**Calculated band gap and effective electron mass of crystals that contain tin**

The table below gives the band gap and effective electron mass of 8 crystals that contain tin, all calculated with AM05 in VASP.

```
crystal       structure  band gap (eV)  electron mass (mₑ)
Cs4Sn4Br5Cl7         Pm           2.56               0.880
Sc2Sn2Se5            Cm           0.47               0.764
SiSnC2             P3m1           1.07               0.413
TiSnPb2O6          Amm2           2.21               0.373
Be2SiSnN4          Ama2           2.23               0.360
NaSnP            P6_3mc           0.62               0.276
Si10GeSn             Cm           0.38               0.264
Sn3N4              P31c           0.34               0.102
```

Of all the crystals here, Cs4Sn4Br5Cl7 has the largest effective electron mass (0.880 mₑ) and Sn3N4 the smallest (0.102 mₑ). If you compare two crystals, the one with the larger effective electron mass usually has the larger band gap as well. Sc2Sn2Se5 has a larger effective electron mass than Be2SiSnN4 (0.764 mₑ against 0.360 mₑ), but its band gap, 0.47 eV, is smaller than that of Be2SiSnN4, 2.23 eV. Bear in mind that AM05 generally gives band gaps smaller than those measured.